# Computed formation energy, mean nearest-neighbour distance and density of selected crystals that contain arsenic

Listed are 8 crystals that contain arsenic together with their formation energy, mean nearest-neighbour distance and density. The values were calculated in UPET 0.3.1 with PET-MAD-S 1.6.

```
crystal             formation energy (eV/atom)  mean nearest-neighbour distance (Å)  density (g/cm³)
RbAsF6 (R-3)                           -2.6727                                1.895            3.793
CsZn4AsN2 (P4/mmm)                     -0.0698                                2.306            5.971
Ga5Sb3As2 (R3m)                        -0.2910                                2.535            5.422
CdAs (Pbca)                            -0.1637                                2.544            6.508
WAs (I4_1md)                            0.1711                                2.551           13.250
Al4Sb3As (P3m1)                        -0.3115                                2.595            4.084
In4Sb3As (P-4m2)                       -0.2592                                2.768            5.620
Y2GaAs3 (P-6m2)                        -0.9729                                2.838            5.583
```

Crystals with a higher formation energy tend, on the whole, to have a higher density as well. One departure from this pattern concerns CsZn4AsN2 and CdAs. The formation energy of CsZn4AsN2 is higher (-0.0698 eV/atom against -0.1637 eV/atom), while its density is lower (5.971 g/cm³ against 6.508 g/cm³). At the upper end of the formation energy values stands WAs, with 0.1711 eV/atom. At the lower end stands RbAsF6, with -2.6727 eV/atom.